### A table of refractive index at 589 nm and formation energy for crystals that contain lithium

Each row of the table below is one of 9 crystals that contain lithium. The columns give the refractive index at 589 nm and formation energy, which we calculated with PBEsol in VASP.

```
crystal              refractive index at 589 nm  formation energy (eV/atom)
Li2AlGaSe4 (I-4)                           2.72                     −0.9711
Li8Al3GaRh4 (P-43m)                        1.74                     −0.4540
Li2TaBiO6 (R3)                             3.24                     −2.0307
LiVO3 (R-3)                                2.98                     −2.4125
LiAlO2 (R3m)                               1.90                     −2.5338
Li2AlRh (F-43m)                            1.77                     −0.4496
Li8AlGa3Rh4 (P-43m)                        1.72                     −0.4585
Li8GeSnO8 (Amm2)                           1.89                     −1.9928
Li2GaRh (F-43m)                            1.75                     −0.4596
```

When we sorted the crystals by refractive index at 589 nm, the formation energy mostly went the other way: where the refractive index at 589 nm was higher, the formation energy was usually lower. Not all crystals followed this. Compared with LiAlO2, Li2TaBiO6 had a higher refractive index at 589 nm, 3.24 against 1.90, and still a higher formation energy, −2.0307 eV/atom against −2.5338 eV/atom. The refractive index at 589 nm was highest for Li2TaBiO6 at 3.24 and lowest for Li8AlGa3Rh4 at 1.72. Averaged over the 4 crystals that contain rhodium, the refractive index at 589 nm was 1.75. Averaged over the others, it was 2.55.